**Table of lattice parameter c, mean nearest-neighbour distance, band gap and density for crystals of space group P4/mnc**

This table collects our PBE results for the lattice parameter c, mean nearest-neighbour distance, band gap and density of 7 crystals of space group P4/mnc. We run all calculations in VASP 6.6.1.

| crystal | c (Å) | mean nearest-neighbour distance (Å) | band gap (eV) | density (g/cm³) |
|---|---|---|---|---|
| Na2SnCl6 | 8.80 | 2.55 | 2.7 | 2.4 |
| K2SnBr6 | 11.21 | 2.84 | 1.6 | 3.5 |
| K2SnI6 | 12.42 | 3.11 | 0.7 | 4.0 |
| K2PbBr6 | 11.47 | 2.93 | 0.7 | 3.9 |
| Ag2SnCl6 | 8.06 | 2.52 | 1.3 | 3.4 |
| Rb2SnCl6 | 10.47 | 2.72 | 2.6 | 2.9 |
| K2SnCl6 | 10.52 | 2.66 | 2.7 | 2.5 |

Among the crystals that contain chlorine, 4 in all, the mean band gap is 2.3 eV. For the rest it is 1.0 eV. We see density and band gap move in opposite directions in most rows: a crystal with a higher density usually has a smaller band gap. The tendency does not hold for K2SnBr6 and Ag2SnCl6. Although K2SnBr6 has the higher density of the two, 3.5 g/cm³ against 3.4 g/cm³, its band gap of 1.6 eV is larger than the 1.3 eV of Ag2SnCl6.